Calculated minimum direct gaps for crystals of space group R-3m that contain chlorine

The following 6 crystals of space group R-3m that contain chlorine were calculated with HSE06. The program was VASP. The table shows their minimum direct gaps. Each structure had first been relaxed with a different method, rev-vdW-DF2. One column differs in kind. The mean atomic mass follows from the formula and is not a calculated result.

| crystal | minimum direct gap (eV) | mean atomic mass (u) |
|---|---|---|
| HgCl2 | 3.4 | 90.50 |
| SnPbCl4 | 3.7 | 77.95 |
| BaSnCl4 | 4.8 | 66.31 |
| CdCl2 | 5.0 | 61.10 |
| MgCl2 | 6.9 | 31.74 |
| ZnCl2 | 5.9 | 45.43 |

The minimum direct gap and the mean atomic mass put these crystals in exactly opposite orders.